Data for films that contain oxygen: minimum direct gap, mean nearest-neighbour distance and surface energy

The table below lists the minimum direct gap, mean nearest-neighbour distance and surface energy of 6 films that contain oxygen, as I calculated them with r2SCAN in the unnamed code.

| crystal | crystal structure | film | minimum direct gap (eV) | mean nearest-neighbour distance (Å) | surface energy (J/m²) |
|---|---|---|---|---|---|
| SrSnO3(001) | Pnma | 8.6 Å | 1.826 | 2.107 | 1.41 |
| ThZrTiO6(010) | Cm | 7.8 Å | 3.725 | 1.954 | 1.04 |
| SnO2(101) | rutile | 10.7 Å | 1.291 | 2.024 | 1.74 |
| Li3AlGa2O6(010) | Cm | 9.2 Å | 2.481 | 1.781 | 0.89 |
| RbReO4(001) | I4_1/a | 13.0 Å | 4.721 | 1.926 | 0.18 |
| Mg2ZnCdO4(11-20) | P3m1 | 5.0 Å | 2.135 | 1.934 | 1.21 |

Where the surface energy is higher, the minimum direct gap tends to be smaller. The tendency does not hold for ThZrTiO6(010) and Li3AlGa2O6(010). The surface energy of ThZrTiO6(010) is higher (1.04 J/m² against 0.89 J/m²), but its minimum direct gap (3.725 eV) is larger than that of Li3AlGa2O6(010) (2.481 eV). No crystal here has a minimum direct gap above that of RbReO4(001) (4.721 eV) or below that of SnO2(101) (1.291 eV).